Calculated maximum atomic spin moments of crystals of two elements

The maximum atomic spin moments below were calculated for 8 crystals of two elements with BLYP, using Quantum ESPRESSO 7.5. Structural relaxation used a different method, PBE. The mean atomic mass is derived from the formula alone.

```
crystal  structure  mean atomic mass (u)  max. spin moment of an atom (μB)
Fe3Co2        R-3m                    57                               2.6
CrCo3         R-3m                    57                               1.7
TiZn2     P6_3/mmc                    60                               0.9
VO2       P4_2/mnm                    28                               0.8
CrNi3         R-3m                    57                               0.4
Ni2H          R-3m                    39                               0.2
NiCu     CsCl type                    61                               0.2
TiMn2     P6_3/mmc                    53                               0.0
```

The largest maximum atomic spin moment belongs to Fe3Co2 (2.6 μB), the smallest to TiMn2 (0.0 μB). Mean atomic mass and maximum atomic spin moment are not clearly related in these data. For the 3 crystals that contain nickel, the mean maximum atomic spin moment comes to 0.3 μB. The remaining crystals give 1.2 μB.